## Current results on Fermi velocity and volume per atom for crystals that contain niobium

Below are the Fermi velocity and volume per atom for 9 crystals that contain niobium. I obtained every value from PBEsol calculations run in VASP.

| crystal | structure | mean Fermi velocity (×10⁵ m/s) | volume per atom (Å³) |
|---|---|---|---|
| HfNbN2 | P3m1 | 2.84 | 13.66 |
| NbCu | NiAs type | 2.85 | 16.00 |
| HfNbC2 | P-6m2 | 3.06 | 11.89 |
| ScNbGa2 | P4/mmm | 2.92 | 16.81 |
| NbCrC2 | P-6m2 | 3.08 | 9.71 |
| NbPt2 | Immm | 6.29 | 15.51 |
| NbNiPt | Imm2 | 4.51 | 14.16 |
| NbNiSi2 | Pmmm | 4.22 | 13.16 |
| NbCoRhRu | Pmmm | 3.99 | 13.38 |

Among these results, HfNbN2 has the lowest Fermi velocity (2.84 ×10⁵ m/s) and NbPt2 the highest Fermi velocity (6.29 ×10⁵ m/s). I see no clear relation between volume per atom and Fermi velocity in this table.